Crystals of space group C2/c, bulk modulus and minimum optical phonon frequency

This entry collects 13 crystals of space group C2/c. For each one I list the bulk modulus and minimum optical phonon frequency, calculated in MACE at the MACE-MPA-0 level.

```
crystal,bulk modulus (GPa),min. optical phonon at Γ (cm⁻¹)
Zn3Sb2O8,34.67,34
Cs4SnO4,26.70,21
Au2GeO2,56.34,35
Co2Ir,238.55,107
CuAg2O3,90.29,68
LaNbS4,57.33,59
Co4B3,235.36,99
AlCo2Cu,157.12,98
FeCo3,159.96,99
NaFeSn2O6,71.26,74
LiZn2O3,118.04,79
GeSnO3,53.43,43
CaAg2O2,36.97,40
```

Co2Ir has the highest minimum optical phonon frequency in the table (107 cm⁻¹), and Cs4SnO4 has the lowest minimum optical phonon frequency (21 cm⁻¹). Where the minimum optical phonon frequency is higher, the bulk modulus is usually higher too. The rule is not strict. One exception is NaFeSn2O6: its minimum optical phonon frequency is higher than that of CuAg2O3 (74 cm⁻¹ against 68 cm⁻¹), yet its bulk modulus is lower (71.26 GPa against 90.29 GPa). I split the table: the 4 crystals that contain cobalt average 101 cm⁻¹ in minimum optical phonon frequency, the remaining ones 50 cm⁻¹.